Calculated densities of crystals of space group P4/mmm

Calculations with PBEsol, run in VASP 6.6.1, provide the densities of the 18 crystals of space group P4/mmm listed below. The column for mean atomic mass follows from the formula of each crystal and does not depend on the calculations.

\begin{tabular}{lrr}
\hline
crystal & mean atomic mass (u) & density (g/cm³) \\
\hline
TaNbO6 & 46 & 5.09 \\
TiB & 29 & 4.72 \\
LaAl2Ru2Si & 71 & 6.24 \\
CaPdI4 & 109 & 4.45 \\
TlSn & 162 & 9.77 \\
MgBH5 & 6 & 1.64 \\
NbRu & 97 & 10.43 \\
Ga2GeO4 & 39 & 5.71 \\
FeCo3 & 58 & 9.82 \\
NaB & 17 & 2.19 \\
ZnPt & 130 & 15.45 \\
SnSiO4 & 35 & 6.18 \\
Ca & 40 & 1.61 \\
Ti3Al5 & 35 & 3.70 \\
TlAsF4 & 59 & 6.64 \\
MgSi & 26 & 2.57 \\
YCuCl4 & 49 & 3.79 \\
ZrTiN2 & 42 & 6.48 \\
\hline
\end{tabular}

A higher mean atomic mass is usually accompanied by a higher density in this table. Not every crystal fits. CaPdI4 has a higher mean atomic mass than ZrTiN2 (109 u against 42 u), but a lower density (4.45 g/cm³ against 6.48 g/cm³).

The difference in density between CaPdI4 and ZrTiN2 is explained by the space the atoms occupy. The volume per atom of CaPdI4 is 40.6 Å³ against 10.7 Å³, which more than offsets its heavier atoms. At the upper end of the range of densities stands ZnPt with 15.45 g/cm³, and at the lower end Ca with 1.61 g/cm³.